## Table of formation energy, longitudinal speed of sound and Debye temperature for crystals that contain arsenic

The table covers 17 crystals that contain arsenic. For each one it lists the formation energy, longitudinal speed of sound and Debye temperature, as calculated in GPAW with PBEsol.

```json
[
  {"crystal": "Sc4As3P (Pm-3m)", "formation energy (eV/atom)": -1.4470, "longitudinal speed of sound (km/s)": 6.13, "elastic Debye temperature (K)": 438.93},
  {"crystal": "K4Na4AsPCl2 (Pm)", "formation energy (eV/atom)": -0.8108, "longitudinal speed of sound (km/s)": 3.40, "elastic Debye temperature (K)": 200.49},
  {"crystal": "LiAsSe2 (P4/mmm)", "formation energy (eV/atom)": -0.4878, "longitudinal speed of sound (km/s)": 4.68, "elastic Debye temperature (K)": 322.51},
  {"crystal": "K2AuAs (Cmcm)", "formation energy (eV/atom)": -0.4861, "longitudinal speed of sound (km/s)": 2.74, "elastic Debye temperature (K)": 160.54},
  {"crystal": "K4AgAuAs2 (C2/m)", "formation energy (eV/atom)": -0.4337, "longitudinal speed of sound (km/s)": 2.99, "elastic Debye temperature (K)": 177.46},
  {"crystal": "Al4GaInAs6 (C222)", "formation energy (eV/atom)": -0.3666, "longitudinal speed of sound (km/s)": 5.24, "elastic Debye temperature (K)": 338.00},
  {"crystal": "RuSbAs (Pmn2_1)", "formation energy (eV/atom)": -0.3175, "longitudinal speed of sound (km/s)": 5.57, "elastic Debye temperature (K)": 408.94},
  {"crystal": "Ga3SbAs2 (I-4m2)", "formation energy (eV/atom)": -0.2247, "longitudinal speed of sound (km/s)": 4.48, "elastic Debye temperature (K)": 291.25},
  {"crystal": "BeGeAsP (I2_12_12_1)", "formation energy (eV/atom)": -0.2159, "longitudinal speed of sound (km/s)": 6.18, "elastic Debye temperature (K)": 463.38},
  {"crystal": "Al3InSb2As2 (Amm2)", "formation energy (eV/atom)": -0.2060, "longitudinal speed of sound (km/s)": 4.66, "elastic Debye temperature (K)": 286.14},
  {"crystal": "Ga2SbAs (Pmn2_1)", "formation energy (eV/atom)": -0.2016, "longitudinal speed of sound (km/s)": 4.41, "elastic Debye temperature (K)": 283.16},
  {"crystal": "Al4Sb3As (I-42m)", "formation energy (eV/atom)": -0.1898, "longitudinal speed of sound (km/s)": 4.90, "elastic Debye temperature (K)": 301.21},
  {"crystal": "CuAsS2 (P3m1)", "formation energy (eV/atom)": -0.1774, "longitudinal speed of sound (km/s)": 5.48, "elastic Debye temperature (K)": 364.40},
  {"crystal": "ZnSnAs2 (I-42d)", "formation energy (eV/atom)": -0.1504, "longitudinal speed of sound (km/s)": 4.35, "elastic Debye temperature (K)": 274.01},
  {"crystal": "GaIn3Sb2As2 (Cm)", "formation energy (eV/atom)": -0.1458, "longitudinal speed of sound (km/s)": 3.89, "elastic Debye temperature (K)": 226.71},
  {"crystal": "Ga2CdPbAs4 (I-42m)", "formation energy (eV/atom)": -0.1028, "longitudinal speed of sound (km/s)": 3.98, "elastic Debye temperature (K)": 240.61},
  {"crystal": "CdSiSbAs (I2_12_12_1)", "formation energy (eV/atom)": 0.0154, "longitudinal speed of sound (km/s)": 4.21, "elastic Debye temperature (K)": 253.22}
]
```

A higher Debye temperature usually goes with a higher longitudinal speed of sound in this table. This is a tendency, and it has exceptions. The tendency does not hold everywhere. Take LiAsSe2 and Al4Sb3As: LiAsSe2 has the higher Debye temperature, 322.51 K against 301.21 K, but its longitudinal speed of sound of 4.68 km/s is lower than the 4.90 km/s of Al4Sb3As. Averaged over the 3 crystals that contain potassium, the longitudinal speed of sound is 3.04 km/s, compared with 4.87 km/s for the remaining ones.